The table below lists the density of states near the Fermi level, surface energy and mean nearest-neighbour distance of 6 films with (010) faces that contain arsenic, as calculated with PBE in the unnamed plane-wave code.

| crystal | crystal structure | film | DOS within 0.2 eV of the Fermi level (states/eV per atom) | surface energy (J/m²) | mean nearest-neighbour distance (Å) |
|---|---|---|---|---|---|
| GaCoCuAs(010) | Pmn2_1 | 17.3 Å | 0.5 | 1.479 | 2.38 |
| Nb2AsP(010) | Imm2 | 6.9 Å | 0.6 | 2.355 | 2.51 |
| MnCuAs(010) | Pnma | 7.4 Å | 0.6 | 0.848 | 2.43 |
| CuAsS(010) | Pnma | 7.7 Å | 0.3 | 0.371 | 2.26 |
| Ta2AsP(010) | Imm2 | 5.1 Å | 0.8 | 2.587 | 2.50 |
| TaNb3AsP3(010) | Cm | 5.0 Å | 0.8 | 2.523 | 2.47 |

On the whole, the crystals with the higher surface energy are also those with the higher density of states near the Fermi level. An exception is GaCoCuAs(010). Its surface energy of 1.479 J/m² exceeds the 0.848 J/m² of MnCuAs(010), but its density of states near the Fermi level, 0.5 states/eV per atom, is lower than that of MnCuAs(010), 0.6 states/eV per atom. The 3 crystals that contain phosphorus have a mean density of states near the Fermi level of 0.7 states/eV per atom, while the others have one of 0.5 states/eV per atom.